For each of 8 boron-doped crystals, the substitution energy and maximum atomic spin moment were calculated using PBEsol as implemented in VASP 6.6.1, and the results are collected in the following table.

| crystal | crystal structure | defect | substitution energy (eV) | max. spin moment of an atom (μB) |
|---|---|---|---|---|
| SiO2 | C2/c | B-doped, cell of 24 atoms | 4.174 | 0.201 |
| Mg2TiSiO6 | R3 | B-doped, cell of 40 atoms | 3.781 | 0.097 |
| CaSiO3 | P-1 | B-doped, cell of 30 atoms | 3.761 | 0.416 |
| CaGeN2 | I-42d | B-doped, cell of 32 atoms | 1.035 | 0.100 |
| Sc2Ge2O7 | C2/m | B-doped, cell of 33 atoms | 0.847 | 0.411 |
| In2Ge2O7 | C2/m | B-doped, cell of 33 atoms | 0.787 | 0.378 |
| Mn3SnC | Pm-3m | B-doped, cell of 35 atoms | 0.281 | 1.152 |
| Zn3CoO4 | Pm | B-doped, cell of 32 atoms | -0.858 | 2.320 |

The substitution energy and the maximum atomic spin moment are inversely correlated in this set: a higher substitution energy is mostly accompanied by a smaller maximum atomic spin moment. B-doped CaSiO3 and B-doped In2Ge2O7 provide a counterexample. The substitution energy of B-doped CaSiO3 is higher (3.761 eV against 0.787 eV), but the maximum atomic spin moment of B-doped CaSiO3 is larger (0.416 μB against 0.378 μB). Taking the 3 entries that contain silicon separately, we obtain a mean substitution energy of 3.905 eV, against 0.418 eV for the rest of the table.

Defect energies are reported for neutral defects, with atoms exchanged with the pure elements.